# Formation energy, density and lattice parameter a of crystals of space group P-4m2 that contain arsenic

The table lists formation energy, density and lattice parameter a for 7 crystals of space group P-4m2 that contain arsenic, calculated with WC in SIESTA 5.4.2. The mean atomic mass is not a calculated result. It follows from the formula.

```
crystal	formation energy (eV/atom)	mean atomic mass (u)	density (g/cm³)	a (Å)
Ni2AsBr	0.079	68	6.348	3.231
NiCu3As2	-0.013	67	8.151	3.740
Cu3PdAs2	-0.023	74	8.515	3.801
Cu3AuAs2	0.140	90	9.716	3.850
Cu3PtAs2	0.007	89	10.007	3.860
In2AsP	-0.204	84	5.109	4.257
In4Sb3As	-0.088	112	5.599	4.554
```

As a tendency, density is higher in crystals whose formation energy is higher. Against the tendency: formation energy 0.079 eV/atom for Ni2AsBr and -0.023 eV/atom for Cu3PdAs2, density 6.348 g/cm³ and 8.515 g/cm³. The density of Ni2AsBr is thus lower despite its higher formation energy. The 4 crystals that contain copper have a mean formation energy of 0.028 eV/atom, the others one of -0.071 eV/atom.